### Computed Fermi velocities for crystals that contain niobium

This table covers 16 crystals that contain niobium. Its columns give the Fermi velocities, computed with PBE using CP2K. All structures had already been relaxed with r2SCAN. The values here were calculated on those structures. The mean atomic mass is not a calculated result. It follows directly from the formula.

| crystal | mean atomic mass (u) | mean Fermi velocity (×10⁵ m/s) |
|---|---|---|
| TaNbP2 (P3m1) | 84 | 2.4 |
| NbN (NiAs type) | 53 | 4.6 |
| TiNbC (R3m) | 51 | 3.3 |
| TaNbRe2 (C2/m) | 162 | 6.2 |
| NbN (rock salt) | 53 | 8.8 |
| NbAlRhRu (P4mm) | 81 | 4.1 |
| TiTaNb2 (Heusler) | 104 | 4.1 |
| NbB2 (P6/mmm) | 38 | 8.3 |
| TaNbN2 (P3m1) | 75 | 3.4 |
| Nb3Si (Cu3Au type) | 77 | 3.1 |
| HfNbSi2 (R-3m) | 82 | 4.0 |
| ZrNbRe2 (C2/m) | 139 | 6.1 |
| NbRh (Pmma) | 98 | 4.0 |
| TaNbSi2 (P-6m2) | 83 | 4.0 |
| HfNbRe2 (C2/m) | 161 | 6.0 |
| NbC2 (P6/mmm) | 39 | 8.3 |

In the table, NbN (rock salt) has the highest Fermi velocity. That value is 8.8 ×10⁵ m/s. At the other end sits TaNbP2, with 2.4 ×10⁵ m/s. Sorting by mean atomic mass does not sort the Fermi velocity. The two look unrelated in this set of crystals.